**Minimum direct gap and mean nearest-neighbour distance of crystals of four elements**

For 16 crystals of four elements, the minimum direct gap and mean nearest-neighbour distance were calculated with r2SCAN using VASP 6.6.1. The results are collected in the following table. The mean atomic mass is obtained from the formula of each compound and is therefore not an outcome of the calculations.

| crystal | structure | minimum direct gap (eV) | mean nearest-neighbour distance (Å) | mean atomic mass (u) |
|---|---|---|---|---|
| LaTaPb2O6 | P4/mmm | 0.342 | 2.246 | 83.03 |
| ZnCd3Se2S2 | P3m1 | 1.155 | 2.518 | 78.08 |
| SiGeAs2O | P2_1 | 1.424 | 1.971 | 53.31 |
| AlIn2AsP2 | Imm2 | 1.515 | 2.444 | 65.58 |
| Sr2Ca2As2O | Cmm2 | 1.715 | 2.651 | 60.18 |
| YSc2AlN4 | Cm | 1.730 | 2.141 | 32.73 |
| Ga2CuAuO4 | P-6m2 | 1.795 | 1.954 | 57.99 |
| KCa4AsO3 | P-6m2 | 1.928 | 2.376 | 35.81 |
| Ba4CaSn5O15 | P4/mmm | 2.305 | 2.218 | 56.92 |
| Mg2GaIn3O8 | R-3m | 2.648 | 2.042 | 42.20 |
| Mg6Te4SeS | C222 | 2.725 | 2.649 | 63.94 |
| Mg2GaAgS4 | Pmn2_1 | 2.816 | 2.353 | 44.31 |
| Na3SrYSe4 | P-43m | 3.142 | 2.837 | 62.38 |
| MgHfAl2O6 | P4/mmm | 3.650 | 1.944 | 35.28 |
| Ba4Zr5PbO15 | P4/mmm | 3.853 | 2.269 | 58.10 |
| RbAlSiO4 | P6_3 | 5.324 | 1.843 | 29.22 |

The mean nearest-neighbour distance ranges from 1.843 Å for RbAlSiO4 to 2.837 Å for Na3SrYSe4. In general, the mean nearest-neighbour distance is larger where the mean atomic mass is higher. A counterexample is provided by LaTaPb2O6 and Sr2Ca2As2O. The former has the higher mean atomic mass, 83.03 u as opposed to 60.18 u, but the smaller mean nearest-neighbour distance, 2.246 Å as opposed to 2.651 Å.

Not all of these crystals need exist in practice. Calculations of this kind cannot show whether they can be made, and some exist only on paper.